A table of maximum shift of a host atom, defect formation energy and outward shift of the neighbours for point defects in crystals that contain boron

The table lists the calculated maximum shift of a host atom, defect formation energy and outward shift of the neighbours of 6 point defects in crystals that contain boron, obtained at the SevenNet-0+D3(BJ) level with SevenNet.

| crystal | crystal structure | defect | max. shift of a host atom (Å) | defect formation energy (eV) | mean outward shift of neighbours (Å) |
|---|---|---|---|---|---|
| BPO4 | I-4 | B vacancy, cell of 29 atoms | 0.21 | 10.883 | 0.03 |
| LiBO2 | I-42d | O vacancy, cell of 31 atoms | 0.32 | 6.947 | -0.27 |
| Al2GaBN4 | Aem2 | Ga vacancy, cell of 31 atoms | 0.36 | 6.914 | 0.20 |
| Ca3BN3 | P4/mmm | Ca vacancy (6-fold site), cell of 27 atoms | 0.19 | 5.595 | 0.13 |
| RbBe2BO3F2 | R32 | F vacancy, cell of 35 atoms | 0.47 | 5.006 | 0.47 |
| BAs | zinc blende | As vacancy, cell of 53 atoms | 0.24 | 4.437 | 0.24 |

Crystals with a higher defect formation energy mostly had a smaller outward shift of the neighbours. Not every pair followed this tendency. The B vacancy in BPO4 had the higher defect formation energy (10.883 eV against 6.947 eV for the O vacancy in LiBO2), yet its outward shift of the neighbours was larger: 0.03 Å against -0.27 Å. Similar defect formation energies did not mean similar outward shifts of the neighbours: the O vacancy in LiBO2 and the Ga vacancy in Al2GaBN4 had 6.947 eV and 6.914 eV, but -0.27 Å and 0.20 Å. Among these crystals, the F vacancy in RbBe2BO3F2 had the largest outward shift of the neighbours, at 0.47 Å, and the O vacancy in LiBO2 the smallest, at -0.27 Å. The defects were neutral, and their energies referred to atoms exchanged with the pure elements.